Computed density of states near the Fermi level and Fermi velocity of crystals of space group P4mm

Below are calculated density of states near the Fermi level and Fermi velocity for 6 crystals of space group P4mm. The calculations used PW91 and ran in GPAW. These calculations start from structures that were already relaxed with PBEsol. No calculation went into the mean atomic mass. The formula determines it.

| crystal | mean atomic mass (u) | DOS within 0.2 eV of the Fermi level (states/eV per atom) | mean Fermi velocity (×10⁵ m/s) |
|---|---|---|---|
| NbAlCoRu | 69.97 | 0.72 | 2.9 |
| TiAlCoCu | 49.33 | 0.71 | 3.0 |
| AlNiCuIr | 85.36 | 0.66 | 3.2 |
| AlCoCu2 | 53.25 | 0.49 | 3.8 |
| Ti2CuAu | 89.06 | 0.55 | 3.9 |
| CoCu2Sn | 76.18 | 0.58 | 4.1 |

In most cases, the crystal with the higher Fermi velocity has the lower density of states near the Fermi level. Not every crystal fits. CoCu2Sn has a higher Fermi velocity than AlCoCu2, 4.1 ×10⁵ m/s against 3.8 ×10⁵ m/s. Yet its density of states near the Fermi level is higher, 0.58 states/eV per atom against 0.49 states/eV per atom. At the top for Fermi velocity stands CoCu2Sn, with 4.1 ×10⁵ m/s. At the bottom stands NbAlCoRu, with 2.9 ×10⁵ m/s.